### Computed Young's modulus, minimum optical phonon frequency, bulk modulus and density of crystals that contain cadmium

The table lists the Young's modulus, minimum optical phonon frequency, bulk modulus and density of 12 crystals that contain cadmium, calculated with PET-OMat-S in UPET 0.3.1.

```
crystal     structure  Young's modulus (GPa)  min. optical phonon at Γ (cm⁻¹)  bulk modulus (GPa)  density (g/cm³)
GaCd4Ni5         P4/m                     69                               53                 113              9.2
Cd3Hg3TeS5       P3m1                     42                               19                  47              6.0
CdFe6Si          R-3m                     99                              106                  51              8.0
MgZn3CdTe5        R3m                     43                               24                  39              5.1
Mg3CdO4            Cm                    101                               77                 106              3.9
MgCdHg3S5        Imm2                     46                               26                  51              5.7
Cd7Te5Se2         R3m                     37                               17                  37              5.4
Sr2CdP2          Ibam                     56                               71                  46              4.2
Zn3Cd5SeS7       P3m1                     55                               23                  55              4.5
CdCo2O3         I-4m2                     73                               79                 115              5.6
CdNiSi2O6        C2/c                    134                               66                  96              4.7
CdAu5           F-43m                     50                              -39                 109             15.4
```

Of all entries, CdFe6Si reaches the highest minimum optical phonon frequency (106 cm⁻¹), while CdAu5 stays at the lowest (-39 cm⁻¹). Crystals with a higher minimum optical phonon frequency mostly have a higher Young's modulus as well. CdCo2O3 breaks the pattern relative to CdNiSi2O6. Its minimum optical phonon frequency is higher (79 cm⁻¹ against 66 cm⁻¹), and still its Young's modulus is lower (73 GPa against 134 GPa). Crystals that contain oxygen (3 of them) reach a mean minimum optical phonon frequency of 74 cm⁻¹, against 33 cm⁻¹ for the rest.

Read each negative frequency in the table as an imaginary one. An imaginary mode means the structure does not hold in this form.